In the table below are the minimum direct gap and volume per atom of 10 crystals of four elements. These values were not taken from elsewhere but calculated by us with r2SCAN+SOC in VASP 6.6.1. No calculation stands behind the mean atomic mass, which we obtained from the formula of each crystal.

```
crystal      structure  mean atomic mass (u)  minimum direct gap (eV)  volume per atom (Å³)
AlB2PN2           P3m1                    18                      1.7                  9.56
NaSeCN             R3m                    32                      3.7                 21.49
Sc2AlGaN4       P4/mmm                    30                      1.2                 10.32
GaB2PN2           P3m1                    25                      1.4                  9.77
MgCd4Te3Se2      I-4m2                   101                      1.0                 31.96
InB2PN2           P3m1                    33                      0.5                 11.12
Sc2AlInN4       P4/mmm                    36                      1.3                 11.14
NaCNO              R3m                    16                      5.2                 13.83
NaCSN              R3m                    20                      4.7                 19.37
MgPb4Te3Se2      I-4m2                   139                      0.6                 39.94
```

The minimum direct gap ranges from 0.5 eV for InB2PN2 up to 5.2 eV for NaCNO. In most cases, the crystals whose mean atomic mass is higher are those whose minimum direct gap is smaller.

The comparison between NaSeCN and GaB2PN2 runs the other way. Although the mean atomic mass of NaSeCN is higher, at 32 u against 25 u, its minimum direct gap is larger, at 3.7 eV against 1.4 eV. The values AlB2PN2 1.7 eV, GaB2PN2 1.4 eV, InB2PN2 0.5 eV show the minimum direct gap falling with every step down the group of the one element that changes. Taking the mean minimum direct gap separately, we obtain 4.5 eV for the 3 crystals that contain carbon and 1.1 eV for all others.